## Calculated maximum atomic spin moment, surface energy, density of states near the Fermi level and work function of films with (10-10) faces that contain antimony

Calculations with PBEsol in VASP 6.6.1 provided the maximum atomic spin moment, surface energy, density of states near the Fermi level and work function of 6 films with (10-10) faces that contain antimony, which are listed in the table below.

```
crystal,crystal structure,film,max. spin moment of an atom (μB),surface energy (J/m²),DOS within 0.2 eV of the Fermi level (states/eV per atom),work function (eV)
MnSb(10-10),NiAs type,3.4 Å,3.4,0.963,0.44,4.6
CrFeSb2(10-10),P-3m1,3.4 Å,3.2,1.251,1.16,4.8
Cr3NiSb4(10-10),P-3m1,6.8 Å,3.1,1.088,0.59,4.7
CrSb(10-10),NiAs type,13.7 Å,3.0,1.169,0.52,4.8
TiCrSb2(10-10),P-3m1,10.5 Å,2.9,1.264,0.63,4.8
FeSb(10-10),NiAs type,6.8 Å,1.7,1.446,1.56,4.6
```

With 3.4 μB, the maximum atomic spin moment of MnSb(10-10) is the largest in the table. That of FeSb(10-10), 1.7 μB, is the smallest. The table shows a tendency for the maximum atomic spin moment to be smaller in crystals whose surface energy is higher. CrFeSb2(10-10) and Cr3NiSb4(10-10) run against this tendency. CrFeSb2(10-10) has the higher surface energy of the two (1.251 J/m² and 1.088 J/m²), while its maximum atomic spin moment is larger (3.2 μB and 3.1 μB).